### Computed shear modulus, heat capacity at 300 K and longitudinal speed of sound of selected crystals that contain bromine

Using UPET with PET-OMAD-S, the shear modulus, heat capacity at 300 K and longitudinal speed of sound of 15 crystals that contain bromine were calculated, and they are listed in the following table.

```
crystal	structure	shear modulus (GPa)	isobaric heat capacity at 300 K (J/(K·mol of atoms))	longitudinal speed of sound (km/s)
LuBi2BrO4	P4/mmm	46	22	3.950
SrBrF	P4/nmm	23	24	3.876
Cu2IBr	P-4m2	14	25	3.494
Cu4I3Br	P-43m	15	25	3.443
Na4Br3Cl	Pm-3m	13	26	3.587
Na4IBr3	Pm-3m	11	26	3.188
K2BrCl	P4/mmm	9	26	3.362
KBr	rock salt	8	26	3.001
Rb4BrCl3	Pm-3m	8	26	2.941
CsK3Br4	Pm-3m	7	26	2.720
RbBr	rock salt	7	26	2.505
Rb4Br3Cl	Pm-3m	7	26	2.730
Na4I3Br	Pm-3m	9	27	2.837
Rb4IBr3	Pm-3m	6	27	2.511
Rb4I3Br	Pm-3m	5	27	2.207
```

LuBi2BrO4 has the highest shear modulus in the table, 46 GPa, and Rb4I3Br has the lowest, 5 GPa. As a tendency, the shear modulus increases with the longitudinal speed of sound, so crystals with a higher longitudinal speed of sound mostly show a higher shear modulus.

An exception is Na4Br3Cl, whose longitudinal speed of sound of 3.587 km/s is higher than that of Cu4I3Br (3.443 km/s), while its shear modulus, 13 GPa, is lower than that of Cu4I3Br, 15 GPa. Another exception is found for KBr. With 3.001 km/s, its longitudinal speed of sound is higher than the 2.837 km/s of Na4I3Br, but its shear modulus (8 GPa) is lower than that of Na4I3Br (9 GPa).